This table holds the volume per atom, minimum optical phonon frequency and maximum zone-centre phonon frequency without LO shift of 10 crystals that contain aluminium. The numbers come from MACE-MPA-0 calculations run in MACE.

\begin{tabular}{lrrr}
\hline
crystal & volume per atom (Å³) & min. optical phonon at Γ (cm⁻¹) & max. phonon at Γ, no LO shift (cm⁻¹) \\
\hline
La2TiAl3O9 (Cmmm) & 10.6 & -227.0 & 783.31 \\
AlCuSn2O6 (R3) & 11.3 & 63.6 & 612.29 \\
Al2GaInS6 (Cm) & 20.7 & 54.0 & 443.05 \\
Al4Ni2W3 (C222) & 14.1 & -83.3 & 362.18 \\
Al5Co2PtRu2 (P4mm) & 13.0 & 67.5 & 356.70 \\
AlGa2In3As6 (Cm) & 26.6 & 44.2 & 323.39 \\
TiAlIn2SbAs3 (Cm) & 28.2 & 36.3 & 302.45 \\
AlGa3Sb4 (P3m1) & 29.8 & 38.9 & 284.66 \\
AlCu5Hg2 (I4/mmm) & 14.7 & -46.9 & 276.16 \\
NdAlAu (P6\_3/mmc) & 22.7 & 53.3 & 256.49 \\
\hline
\end{tabular}

- Crystals with a higher maximum zone-centre phonon frequency without LO shift tend to have a smaller volume per atom.
- Not all crystals follow it. AlGa2In3As6 has a higher maximum zone-centre phonon frequency without LO shift than AlCu5Hg2, 323.39 cm⁻¹ versus 276.16 cm⁻¹. Its volume per atom, however, is larger: 26.6 Å³ versus 14.7 Å³.
- The volume per atom is largest for AlGa3Sb4 (29.8 Å³) and smallest for La2TiAl3O9 (10.6 Å³).

In this table, imaginary phonon frequencies are listed as negative numbers. A single such frequency is enough to show that the structure is not stable in this form.